# Crystals of space group Immm that contain oxygen: density and volume per atom

Take 15 crystals of space group Immm that contain oxygen. Their density and volume per atom were worked out with CHGNet 0.3.0 in the chgnet package, and that is what the table shows. The mean atomic mass column is different from the others, since it comes straight from the formula rather than from any calculation.

```
crystal	density (g/cm³)	mean atomic mass (u)	volume per atom (Å³)
NbVIr2O8	8.0	55	11.34
Sr2PdO3	5.9	55	15.56
VSn3O8	6.2	45	12.01
TiTa2NbO8	7.4	53	11.81
BaSrCu6O8	5.3	46	14.35
CsO	4.5	74	27.28
Ca2Zn3O5	4.8	36	12.25
Ti3VO8	4.2	27	10.61
TiNb3O8	5.3	38	11.87
Si2GeSnO8	5.5	31	9.50
Ca2PdO3	4.8	39	13.57
Y2TaN3O	7.3	60	13.61
HfTi3O8	5.6	38	11.18
Ti2NbVO8	4.6	31	11.14
Ca2Ni3O5	4.8	34	11.68
```

If you run down the column, CsO has the largest volume per atom at 27.28 Å³, and Si2GeSnO8 has the smallest at 9.50 Å³. There is a tendency here: where the mean atomic mass is higher, the volume per atom is usually larger too. The tendency does not hold for every pair. NbVIr2O8 has the higher mean atomic mass (55 u against 36 u for Ca2Zn3O5), yet its volume per atom of 11.34 Å³ is smaller than that of Ca2Zn3O5, at 12.25 Å³.